### How single layers compare in in-plane Young's modulus and minimum direct gap

None of the numbers below were measured. The in-plane Young's modulus and minimum direct gap of these 10 single layers were calculated with r2SCAN+rVV10 in the unnamed plane-wave code.

| crystal | in-plane Young's modulus (N/m) | minimum direct gap (eV) |
|---|---|---|
| GeSb2Te2Se2 | 87.8 | 0.690 |
| TiGeO3 | 126.1 | 2.313 |
| MgTiO3 | 112.9 | 3.954 |
| Ti4BrN4Cl3 | 162.9 | 0.891 |
| GeBi2Te2Se2 | 78.4 | 0.810 |
| GeSb2Te3Se | 86.8 | 0.927 |
| WTe2 | 95.3 | 1.178 |
| Pb2SeS | 39.6 | 1.817 |
| GeBi2Te3Se | 76.5 | 1.066 |
| MoSe2 | 113.9 | 1.571 |

Whatever the minimum direct gap, the in-plane Young's modulus seems to go its own way in this table. Split the table in two. The 3 crystals that contain titanium average 2.386 eV in minimum direct gap, the others 1.151 eV.